**Densities of states near the Fermi level across crystals that contain selenium**

Ran 11 crystals that contain selenium in Quantum ESPRESSO with LDA. The table lists the resulting densities of states near the Fermi level. Geometry came from an earlier relaxation with PBE+D3(BJ), not with the method used here. Mean atomic mass is not a calculated result. It follows from the formula.

```
crystal,structure,mean atomic mass (u),DOS within 0.2 eV of the Fermi level (states/eV per atom)
NbMoTe2Se2,P-6m2,100.33,0.81
NbReSe4,P-6m2,99.17,0.75
HfReSe2S2,P3m1,97.79,0.53
HfWSeS3,P3m1,89.58,0.17
NbWSe2S2,P3m1,83.13,0.47
TiSnSe4,C2/m,80.41,0.37
V2TeSe3,P3m1,77.73,0.85
TiWSe2S2,P-6m2,75.63,0.24
NbSeS,P-3m1,67.98,0.89
NbSeS,P-6m2,67.98,0.90
Ti3Se5S,P3m1,63.39,0.32
```

For density of states near the Fermi level, NbSeS (P-6m2) is at the top with 0.90 states/eV per atom and HfWSeS3 at the bottom with 0.17 states/eV per atom. Sorting by mean atomic mass says little about density of states near the Fermi level here. Average density of states near the Fermi level: 0.29 states/eV per atom over the 3 crystals that contain tungsten, 0.68 states/eV per atom over all others.